For 10 crystals that contain silicon the table gives minimum optical phonon frequency and density. The numbers were calculated with SevenNet-0, run in SevenNet.

| crystal | min. optical phonon at Γ (cm⁻¹) | density (g/cm³) |
|---|---|---|
| Fe3Si (Fm-3m) | 180 | 7.38 |
| CoNi3Si2Ge2 (Pm) | 99 | 7.12 |
| FeNiSiGe (P2_1) | 97 | 7.49 |
| Co8Si3Ge5 (R3) | 96 | 8.05 |
| CoNi3Si2 (Pmc2_1) | 85 | 7.40 |
| Mg2SiSnAs4 (I-4) | 62 | 3.91 |
| Si4Ge5Sn (Cm) | 61 | 4.27 |
| CdSi2SnO7 (C2) | 42 | 4.86 |
| ZrSiSe4 (I4_1/amd) | -34 | 4.69 |
| KSrSiO3F (P-6m2) | -119 | 2.77 |

As the density goes up, the minimum optical phonon frequency mostly goes up with it. Co8Si3Ge5 breaks this: its density is higher than that of Fe3Si, 8.05 g/cm³ against 7.38 g/cm³, yet its minimum optical phonon frequency is lower, 96 cm⁻¹ against 180 cm⁻¹.

When a phonon frequency in the table is negative, read it as imaginary. The structure with that frequency is not stable in this form.